## Table of mean nearest-neighbour distance and work function for sheets that contain oxygen

The following table collects the calculated mean nearest-neighbour distance and work function of 7 sheets that contain oxygen. The calculations were carried out in CP2K at the PBE level.

```
crystal  mean nearest-neighbour distance (Å)  work function (eV)
NbSO                                    2.23                6.20
NbWSO3                                  2.10                6.60
CdO                                     2.25                4.31
IrO2                                    2.02                6.56
TiClO                                   2.15                5.29
V2CO2                                   1.98                6.72
TaWO4                                   2.04                7.24
```

Crystals with a larger mean nearest-neighbour distance tend to have a smaller work function. Of NbSO and TiClO, it is NbSO that has the larger mean nearest-neighbour distance (2.23 Å, against 2.15 Å for TiClO). Its work function, however, is larger: 6.20 eV against 5.29 eV. The work function ranges from 4.31 eV for CdO to 7.24 eV for TaWO4.